## Calculated density and volume per atom of crystals of space group R3c

We calculated the density and volume per atom of 19 crystals of space group R3c with SevenNet-l3i5, using SevenNet 0.13.0, and list them in the following table.

| crystal | density (g/cm³) | volume per atom (Å³) |
|---|---|---|
| TiZnO3 | 5.0 | 10.6 |
| LuAlO3 | 8.0 | 10.3 |
| ScBiO3 | 7.2 | 14.0 |
| NiSnO3 | 6.6 | 11.4 |
| GaBiO3 | 8.7 | 12.5 |
| AgS3N | 3.8 | 19.3 |
| AlBiO3 | 8.3 | 11.3 |
| ScAlO3 | 4.0 | 10.0 |
| YTiO3 | 5.0 | 12.2 |
| ZnSnO3 | 6.6 | 11.7 |
| VCrO3 | 4.8 | 10.5 |
| YScO3 | 4.6 | 13.2 |
| VMnO3 | 4.7 | 10.8 |
| CdSnO3 | 7.1 | 13.0 |
| Au3AsSe3 | 8.7 | 24.7 |
| ScGaO3 | 4.9 | 11.0 |
| LiNbS3 | 3.3 | 19.6 |
| SnPbO3 | 8.8 | 14.2 |
| GdGaO3 | 7.7 | 11.8 |

Au3AsSe3 has the largest volume per atom (24.7 Å³) and ScAlO3 the smallest volume per atom (10.0 Å³). The table shows no clear relation between volume per atom and density. Density follows from two quantities: the mean atomic mass and the volume per atom. Their ratio, in u per Å³, becomes g/cm³ when multiplied by 1.6605. For YScO3 and CdSnO3, the volume per atom is almost the same, 13.2 Å³ and 13.0 Å³, whereas the density is clearly different, 4.6 g/cm³ and 7.1 g/cm³.